Here are 9 crystals that contain tellurium with their mean nearest-neighbour distance, elastic constant C44 and elastic constant C13, calculated with PBE+D3(BJ) using the unnamed plane-wave code.

```
crystal	mean nearest-neighbour distance (Å)	C44 (GPa)	C13 (GPa)
La4Te3S3 (R3m)	3.0078	8.20	20
HfSnTe4 (P-3m1)	2.9134	8.67	16
ScNbTe4 (P-6m2)	2.8527	11.67	17
InTe (P6_3/mmc)	2.8240	9.03	11
Zr4Te3Se3S2 (P3m1)	2.7030	8.09	20
WMoTe2Se2 (P-6m2)	2.6291	27.10	15
MoTeSe (P-6m2)	2.6243	26.16	15
W2TeSe3 (P-3m1)	2.5688	24.34	14
GaTe (P6_3/mmc)	2.5595	10.36	10
```

The largest mean nearest-neighbour distance belongs to La4Te3S3 (3.0078 Å), while GaTe has the smallest (2.5595 Å). There is a tendency for a higher elastic constant C13 to come with a larger mean nearest-neighbour distance. Compare Zr4Te3Se3S2 with HfSnTe4. The elastic constant C13 of Zr4Te3Se3S2 is higher (20 GPa against 16 GPa), and still its mean nearest-neighbour distance of 2.7030 Å is smaller than that of HfSnTe4, which is 2.9134 Å.